# Density and lattice parameter a results for crystals of space group P3m1 that contain nitrogen

For 11 crystals of space group P3m1 that contain nitrogen, the density and lattice parameter a were calculated at the SCAN level in VASP 6.6.1. The results are tabulated below. The mean atomic mass was not a result of the calculations. It followed from the chemical formula.

```
crystal	density (g/cm³)	mean atomic mass (u)	a (Å)
GaInSbN	6.18	80	3.89
Zr3Hf2TaN6	10.77	75	3.12
Ti2NbW3N6	11.40	69	2.86
Zr3Hf2NbN6	9.68	67	3.12
Zr3Hf2VN6	9.43	64	3.10
AlSbAsN	4.85	59	3.97
GaSbN2	5.60	55	3.23
EuSiN2	6.41	52	3.16
AlFeAsN	4.44	43	3.49
Al3As2N	3.71	41	3.71
AlBPN	3.02	21	3.15
```

The upper end of the lattice parameter a range was 3.97 Å, for AlSbAsN. The lower end was 2.86 Å, for Ti2NbW3N6. Crystals with a larger lattice parameter a generally had a lower density. Against the tendency, GaInSbN shows a larger lattice parameter a than AlBPN (3.89 Å vs. 3.15 Å), while its density is higher (6.18 g/cm³ vs. 3.02 g/cm³). Averaged over the 3 crystals that contain arsenic, the lattice parameter a was 3.72 Å. For the rest it was 3.20 Å.

Whether each of these crystals could be synthesised was outside what the calculations showed. Some had been proposed only on paper.